For each of 9 films that contain oxygen, the table shows the electron affinity, minimum direct gap and ionisation energy. These are calculated values (r2SCAN, VASP 6.6.1). The crystal structures were relaxed beforehand with LDA.

| crystal | crystal structure | film | electron affinity (eV) | minimum direct gap (eV) | ionisation energy (eV) |
|---|---|---|---|---|---|
| GeO2(0001) | P3_121 | 9.4 Å | 4.9 | 3.564 | 8.49 |
| AgTcO4(001) | I4_1/a | 11.1 Å | 5.7 | 1.393 | 6.97 |
| ZrHfO4(001) | P2_1/c | 10.7 Å | 2.7 | 4.152 | 6.82 |
| Si5Se2O8(001) | – | 9 Å, Se at the surface | 4.0 | 2.846 | 6.79 |
| HfO2(001) | rutile | 8.0 Å | 1.6 | 3.833 | 5.39 |
| BaSnPbO4(001) | – | 13 Å, Pb at the surface | 2.4 | 3.291 | 5.26 |
| Ti3O5(001) | Cmcm | 4.9 Å | 3.6 | 1.295 | 4.82 |
| CaO(110) | rock salt | 13.3 Å | 1.1 | 2.687 | 3.74 |
| SrO(110) | rock salt | 9.0 Å | 1.0 | 2.061 | 3.11 |

The range of electron affinity runs from 1.0 eV for SrO(110) up to 5.7 eV for AgTcO4(001). There is a clear tendency here. Where the electron affinity is larger, the ionisation energy is usually higher too. Ti3O5(001) and HfO2(001) are an exception. Ti3O5(001) has a larger electron affinity than HfO2(001) (3.6 eV and 1.6 eV), but a lower ionisation energy (4.82 eV and 5.39 eV).